Below are 12 crystals of two elements with their minimum direct gaps. The values come from calculations with r2SCAN+rVV10, run in VASP. The crystal structures used here were relaxed beforehand with r2SCAN+D3(BJ). The mean atomic mass needs no calculation. The formula alone fixes it.

```json
[
  {"crystal": "CS2", "structure": "Pbcn", "mean atomic mass (u)": 25.38, "minimum direct gap (eV)": 3.2},
  {"crystal": "SnCl4", "structure": "P2/c", "mean atomic mass (u)": 52.10, "minimum direct gap (eV)": 2.9},
  {"crystal": "SCl", "structure": "Aea2", "mean atomic mass (u)": 33.76, "minimum direct gap (eV)": 2.9},
  {"crystal": "RuO4", "structure": "C2/c", "mean atomic mass (u)": 33.01, "minimum direct gap (eV)": 2.6},
  {"crystal": "GaS", "structure": "R-3m", "mean atomic mass (u)": 50.89, "minimum direct gap (eV)": 2.1},
  {"crystal": "ZrS2", "structure": "R-3m", "mean atomic mass (u)": 51.78, "minimum direct gap (eV)": 1.8},
  {"crystal": "PCl5", "structure": "P4/nmm", "mean atomic mass (u)": 34.70, "minimum direct gap (eV)": 1.6},
  {"crystal": "Sb2S3", "structure": "C2/m", "mean atomic mass (u)": 67.94, "minimum direct gap (eV)": 1.4},
  {"crystal": "TeBr", "structure": "C2/m", "mean atomic mass (u)": 103.75, "minimum direct gap (eV)": 1.2},
  {"crystal": "ZrSe2", "structure": "Pca2_1", "mean atomic mass (u)": 83.06, "minimum direct gap (eV)": 1.1},
  {"crystal": "ZrSe3", "structure": "P2_1/m", "mean atomic mass (u)": 82.03, "minimum direct gap (eV)": 0.9},
  {"crystal": "Sb2Te3", "structure": "R-3m", "mean atomic mass (u)": 125.26, "minimum direct gap (eV)": 0.3}
]
```

Most pairs of crystals follow one pattern. The one with the higher mean atomic mass has the smaller minimum direct gap. One exception is SnCl4 against PCl5. SnCl4 has the higher mean atomic mass (52.10 u against 34.70 u), but its minimum direct gap is larger: 2.9 eV against 1.6 eV. CS2 has the largest minimum direct gap in the table, 3.2 eV. Sb2Te3 has the smallest minimum direct gap, 0.3 eV.